For 7 crystals that contain copper we have calculated the band gaps with PBE+D3(BJ), using VASP, and the results are collected in the following table. The crystal structures used here had been relaxed beforehand with PBEsol. Only the mean atomic mass stands apart from the calculated values, because it is determined by the formula.

\begin{tabular}{lrrr}
\hline
crystal & structure & band gap (eV) & mean atomic mass (u) \\
\hline
LiCuS2 & Pnnm & 0.40 & 33.65 \\
CuO & P4\_2/mmc & 0.00 & 39.77 \\
LiGa2CuS4 & I-42m & 1.19 & 42.27 \\
CuSe2 & Pnnm & 0.00 & 73.83 \\
Cu2IBr & P3m1 & 0.71 & 83.47 \\
Cu2AuI3 & P3m1 & 0.58 & 117.46 \\
Ba2CuTe3 & P-6 & 0.00 & 120.17 \\
\hline
\end{tabular}

The band gap does not appear to follow the mean atomic mass in any clear way across this table.